### Band gap, mean nearest-neighbour distance and electron affinity for films with (11-20) faces: calculated values

Here we have 9 films with (11-20) faces. Their band gap, mean nearest-neighbour distance and electron affinity were computed with PBEsol, using VASP.

| crystal | crystal structure | film | band gap (eV) | mean nearest-neighbour distance (Å) | electron affinity (eV) |
|---|---|---|---|---|---|
| MgCdTe2(11-20) | P3m1 | 9.1 Å | 2.06 | 2.75 | 3.6 |
| CdZnS2(11-20) | P3m1 | 9.8 Å | 1.96 | 2.36 | 4.1 |
| In2BAs3(11-20) | P3m1 | 4.0 Å | 1.42 | 2.30 | 3.9 |
| MgZnO2(11-20) | R-3m | 9.0 Å | 1.13 | 2.04 | 3.7 |
| LiInTe2(11-20) | P3m1 | 9.0 Å | 1.09 | 2.70 | 4.5 |
| GaCuO2(11-20) | P6_3/mmc | 7.4 Å | 0.71 | 1.86 | 4.1 |
| InN(11-20) | – | 7 Å, In at the surface | 0.54 | 2.10 | 4.9 |
| Mg5Si5As8P2(11-20) | – | 10 Å, P at the surface | 0.45 | 2.34 | 4.3 |
| Bi(11-20) | R-3m | 6.8 Å | 0.16 | 2.93 | 4.3 |

On the whole, a crystal with a larger band gap usually has a smaller electron affinity. Look at CdZnS2(11-20) and MgZnO2(11-20) to see that the rule is not strict: CdZnS2(11-20) has a larger band gap (1.96 eV against 1.13 eV), but a larger electron affinity (4.1 eV against 3.7 eV). Likewise, when we compare InN(11-20) with Bi(11-20), we see a larger band gap for InN(11-20) (0.54 eV vs. 0.16 eV) together with a larger electron affinity (4.9 eV vs. 4.3 eV). The largest electron affinity in the table belongs to InN(11-20) (4.9 eV), the smallest to MgCdTe2(11-20) (3.6 eV). Among the crystals that contain magnesium, 3 in number, the mean electron affinity is 3.9 eV. For the other crystals it is 4.3 eV.